**Table of mean nearest-neighbour distance and surface energy for films that contain gallium**

Each row of the table is one of 10 films that contain gallium. The columns hold mean nearest-neighbour distance and surface energy. These were obtained from calculations with PET-OMat-S+D3(BJ) in UPET 0.3.1.

```
crystal	crystal structure	film	mean nearest-neighbour distance (Å)	surface energy (J/m²)
GaInBiAs(11-20)	R3m	6.7 Å	2.587	0.568
Ga3Sb2As(100)	I-4m2	8.5 Å	2.564	0.681
AlGaIn3As5(010)	Cm	8.4 Å	2.517	0.717
Ga3Sb2P(100)	Imm2	6.2 Å	2.460	0.737
GaIn2P3(100)	I-4m2	6.1 Å	2.462	0.889
GaP(110)	zinc blende	11.7 Å	2.342	1.032
Al2Ga3P5(100)	I-4m2	7.8 Å	2.339	1.078
Y2AlGaN4(010)	Cm	5.2 Å	1.964	1.258
NbGaC2(10-10)	P6_3mc	5.9 Å	1.948	1.742
ScGaInN3(11-20)	P3m1	4.8 Å	2.086	2.355
```

The highest surface energy in the table is that of ScGaInN3(11-20), 2.355 J/m². The lowest is that of GaInBiAs(11-20), 0.568 J/m². The surface energy and the mean nearest-neighbour distance mostly move in opposite directions. Where the surface energy is higher, the mean nearest-neighbour distance is usually smaller. GaIn2P3(100) and Ga3Sb2P(100) are an example of an exception. Although the surface energy of GaIn2P3(100) is higher, at 0.889 J/m² against 0.737 J/m², its mean nearest-neighbour distance is larger, at 2.462 Å against 2.460 Å. Of the crystals in the table, 3 contain arsenic. Their mean surface energy is 0.655 J/m². For the rest the mean is 1.299 J/m².